The table below holds 14 crystals of space group Fd-3m. Its columns give the maximum zone-centre phonon frequency without LO shift and mean nearest-neighbour distance. The values come from calculations with SevenNet-0 in SevenNet 0.13.0.

| crystal | max. phonon at Γ, no LO shift (cm⁻¹) | mean nearest-neighbour distance (Å) |
|---|---|---|
| NaSn2 | 175 | 3.089 |
| CsSb2Se6 | 162 | 2.811 |
| MgMnSe2 | 238 | 2.735 |
| SnS2 | 289 | 2.603 |
| ZrS2 | 320 | 2.582 |
| Lu2Zr2O7 | 768 | 2.144 |
| LiTe2O6 | 558 | 2.120 |
| Lu2Hf2O7 | 802 | 2.117 |
| In2Os2O7 | 634 | 2.051 |
| Os2As2O7 | 669 | 2.039 |
| V2C | 607 | 2.022 |
| Zn3O4 | 560 | 2.002 |
| Pb2P2O7 | 605 | 1.964 |
| Si2Sb2O7 | 711 | 1.932 |

A larger mean nearest-neighbour distance usually means a lower maximum zone-centre phonon frequency without LO shift in this table. The link is a tendency, not an exact one. One exception is Lu2Zr2O7 against Zn3O4. Lu2Zr2O7 has the larger mean nearest-neighbour distance (2.144 Å against 2.002 Å). Yet its maximum zone-centre phonon frequency without LO shift is higher: 768 cm⁻¹ against 560 cm⁻¹. The 8 crystals that contain oxygen have a mean maximum zone-centre phonon frequency without LO shift of 663 cm⁻¹. The others have a mean of 298 cm⁻¹. The maximum zone-centre phonon frequency without LO shift is highest for Lu2Hf2O7 (802 cm⁻¹). It is lowest for CsSb2Se6 (162 cm⁻¹).